For 13 crystals that contain fluorine the calculated volume per atom and density are given below. The calculations used PBEsol+D3(BJ) and were run in GPAW.

| crystal | structure | volume per atom (Å³) | density (g/cm³) |
|---|---|---|---|
| LiF | rock salt | 8.012 | 2.7 |
| RbNaBeF4 | P6_3 | 15.828 | 2.9 |
| NaF | rock salt | 11.916 | 2.9 |
| MgF2 | rutile | 10.742 | 3.2 |
| KMgF3 | cubic perovskite | 12.377 | 3.2 |
| NaSbF6 | R-3 | 14.393 | 3.7 |
| MgZnF4 | Cmmm | 11.143 | 4.1 |
| SrF2 | fluorite | 15.639 | 4.4 |
| BaClF | P4/nmm | 22.016 | 4.8 |
| RbCdF3 | cubic perovskite | 16.730 | 5.1 |
| BaBrF | P4/nmm | 23.809 | 5.5 |
| BaIF | P4/nmm | 26.789 | 5.9 |
| AgF | rock salt | 14.147 | 7.4 |

In most pairs of crystals, the one with the higher density also has the larger volume per atom. For MgZnF4 and RbNaBeF4 the order is different: MgZnF4 has the higher density (4.1 g/cm³ versus 2.9 g/cm³), while its volume per atom (11.143 Å³) is smaller than that of RbNaBeF4 (15.828 Å³). Comparing AgF with BaClF gives one more exception. The volume per atom of AgF is smaller than that of BaClF (14.147 Å³ and 22.016 Å³), even though AgF has the higher density (7.4 g/cm³ and 4.8 g/cm³). Density is the mean atomic mass divided by the volume per atom. With the mass in u and the volume in Å³, multiplying by 1.6605 gives the density in g/cm³. The 3 crystals that contain barium have a mean volume per atom of 24.205 Å³, the others one of 13.093 Å³.